Crystals that contain manganese compared by maximum atomic spin moment, Fermi velocity and degree of spin polarisation near the Fermi level

For this comparison I took 15 crystals that contain manganese and calculated their maximum atomic spin moment, Fermi velocity and degree of spin polarisation near the Fermi level with LAK, using VASP. The geometries were relaxed beforehand, using PBEsol.

| crystal | structure | max. spin moment of an atom (μB) | mean Fermi velocity (×10⁵ m/s) | degree of spin polarisation (%) |
|---|---|---|---|---|
| LaMg2Mn | P4/mmm | 4.055 | 4.0 | 5.25 |
| MnCrTeS | P3m1 | 4.007 | 3.2 | 90.01 |
| MnPtSn | half-Heusler | 4.002 | 7.3 | 14.30 |
| MnFeTe2 | P-3m1 | 3.940 | 4.6 | 79.28 |
| MnNiPdPt | Pmmm | 3.926 | 5.3 | 25.71 |
| MnGaRh2 | Heusler | 3.822 | 3.8 | 54.30 |
| MnCoSn2 | Heusler | 3.520 | 2.7 | 57.40 |
| Mn2NF | R-3m | 3.441 | 2.3 | 24.56 |
| MnCo2Pt | Pmmm | 3.362 | 2.8 | 64.36 |
| MnCo2Ge | Heusler | 3.282 | 5.5 | 49.15 |
| MnCo2Si | Heusler | 3.203 | 6.1 | 91.59 |
| MnFeCo | I4mm | 3.171 | 4.0 | 24.22 |
| MnFe2Co | R-3m | 2.795 | 4.3 | 31.91 |
| MnW2Si | Heusler | 2.717 | 6.1 | 20.99 |
| MnFe2Si | Heusler | 2.350 | 2.9 | 24.69 |

There is no obvious pattern connecting the degree of spin polarisation near the Fermi level with the Fermi velocity in this set. For MnCrTeS and MnCo2Si, the degrees of spin polarisation near the Fermi level of 90.01 % and 91.59 % are practically the same, while the Fermi velocities of 3.2 ×10⁵ m/s and 6.1 ×10⁵ m/s differ clearly.